### Results for crystals of three elements: Young's modulus and Debye temperature

For 9 crystals of three elements, the Young's modulus and Debye temperature were calculated with MACE-MPA-0, using MACE, and are collected in the table.

| crystal | Young's modulus (GPa) | elastic Debye temperature (K) |
|---|---|---|
| HfPtSi (half-Heusler) | 169.8 | 290 |
| YScSb (P4/nmm) | 106.1 | 311 |
| NiPdSi (P3m1) | 110.1 | 318 |
| Fe2Ni3Pt2 (I4/mmm) | 216.1 | 364 |
| Mn2FeNi (P4/mmm) | 164.9 | 416 |
| Ta2NbN3 (P-6) | 273.2 | 428 |
| NbWGe4 (C2/m) | 263.6 | 433 |
| TaNb7P8 (Fmm2) | 287.3 | 528 |
| LuTiB4 (Immm) | 522.1 | 844 |

Of the listed crystals, LuTiB4 has the highest Young's modulus, at 522.1 GPa, and YScSb the lowest, at 106.1 GPa. In general, the Debye temperature is higher where the Young's modulus is higher. Not all crystals follow this pattern. For HfPtSi, the Young's modulus is 169.8 GPa and thus higher than the 110.1 GPa of NiPdSi, while the Debye temperature of HfPtSi (290 K) is lower than that of NiPdSi (318 K).